### Crystals of four elements and their calculated elastic constant C13, formation energy and Young's modulus

Listed here are 15 crystals of four elements together with their elastic constant C13, formation energy and Young's modulus, which were computed with PET-OMat-S using UPET 0.3.1. The mean atomic mass needs no calculation of the crystal and is obtained from the formula alone.

| crystal | structure | C13 (GPa) | formation energy (eV/atom) | mean atomic mass (u) | Young's modulus (GPa) |
|---|---|---|---|---|---|
| Al4CdAs4S | R3m | 33.33 | -0.53 | 55.2 | 87.86 |
| Al3In3As5P | P3m1 | 28.96 | -0.34 | 69.2 | 80.35 |
| TiNbAl2Pt4 | P4/mmm | 143.08 | -0.81 | 121.9 | 164.44 |
| SiGe4SnN8 | R3m | 78.00 | -0.03 | 39.2 | 370.17 |
| CaZnNiP2 | I-4m2 | 59.00 | -0.61 | 45.2 | 74.79 |
| Al2Ni2CuPt | P4mm | 158.80 | -0.44 | 71.7 | 135.37 |
| TiCrWN3 | P3m1 | 225.50 | -0.71 | 54.3 | 249.19 |
| ZrHfTiN3 | P3m1 | 167.88 | -1.78 | 59.9 | 359.55 |
| ZrTi3NbN5 | I4mm | 156.25 | -1.58 | 39.8 | 349.34 |
| Cr4WMo3N8 | P-3m1 | 219.82 | -0.49 | 49.5 | 452.56 |
| TiTaCrN3 | P3m1 | 196.13 | -1.05 | 53.8 | 296.26 |
| NbGaCS | R3m | 28.71 | -0.19 | 51.7 | 147.11 |
| MnGaCu2Te4 | I-4 | 41.79 | -0.20 | 95.3 | 36.70 |
| GdTaP2Cl2 | R-3m | 52.27 | -0.68 | 78.5 | 38.22 |
| Al2Ga3InN6 | P31m | 78.43 | -0.73 | 38.5 | 256.63 |

In general, a higher Young's modulus goes along with a higher elastic constant C13 in this set. SiGe4SnN8 and TiCrWN3 go against this: SiGe4SnN8 has the higher Young's modulus of the two (370.17 GPa against 249.19 GPa), yet its elastic constant C13 is lower (78.00 GPa against 225.50 GPa). The Young's modulus is highest for Cr4WMo3N8, at 452.56 GPa, and lowest for MnGaCu2Te4, at 36.70 GPa.